## Calculated net spin moments per atom of crystals of space group P4/mmm that contain cobalt

We calculated the net spin moments per atom of 11 crystals of space group P4/mmm that contain cobalt with PBEsol, using CP2K, and collected the results in this table. The mean atomic mass isn't a calculated result. It follows directly from the formula.

```
crystal     mean atomic mass (u)  net moment per atom (μB)
Al4Co2NiIr                    60                      0.10
Ta4CoRu                      147                      0.13
NbCo2Ni                       67                      0.18
Al2CoPt                       77                      0.19
ZnCoPb2S4                     83                      0.25
Co2AuSn                      108                      0.35
Fe2CoNi                       57                      2.00
MnCo3                         58                      2.09
Mn2CoNi                       57                      2.21
MnFeCo2                       57                      2.23
Fe3Co                         57                      2.32
```

The largest net spin moment per atom in the table belongs to Fe3Co, at 2.32 μB, and the smallest net spin moment per atom belongs to Al4Co2NiIr, at 0.10 μB. Crystals with a higher mean atomic mass tend to have a smaller net spin moment per atom. Compare Co2AuSn with Al4Co2NiIr. Although the mean atomic mass of Co2AuSn is higher (108 u against 60 u), its net spin moment per atom is larger, at 0.35 μB against 0.10 μB. For the 3 crystals that contain iron, the mean net spin moment per atom comes to 2.18 μB. The remaining crystals average 0.69 μB.